Table of lattice parameter a and density for crystals of space group Pmmn that contain sulfur

This exercise uses calculated data for 9 crystals of space group Pmmn that contain sulfur. The table gives lattice parameter a and density, obtained with PBE in VASP 6.6.1. The mean atomic masses require no calculation. They are taken from the formulas.

```
crystal  mean atomic mass (u)  a (Å)  density (g/cm³)
Sn2SeS                     87  4.195            5.502
Pb2SeS                    131  4.313            7.634
ZrHfS4                     66  4.393            5.338
SnPbTeS                   121  4.361            6.748
CdPbTeS                   120  4.286            7.152
ZrTiS4                     45  3.567            2.932
CdZnS2                     60  3.718            5.360
Ge2SeS                     64  3.859            4.718
GePbTeS                   110  4.236            6.694
```

For ZrHfS4 the lattice parameter a is 4.393 Å, the largest value in the table. For ZrTiS4 it is 3.567 Å, the smallest value. A tendency appears when we sort by the lattice parameter a. As the lattice parameter a becomes larger, the mean atomic mass mostly becomes higher. An exception to the trend: ZrHfS4 has a larger lattice parameter a than CdPbTeS (4.393 Å against 4.286 Å), but a lower mean atomic mass (66 u against 120 u). Some crystals here contain lead, namely 4 of them. Their lattice parameter a averages 4.299 Å. The rest average 3.946 Å. Measured volumes are usually slightly smaller than those from PBE. So the calculated densities are slightly too low.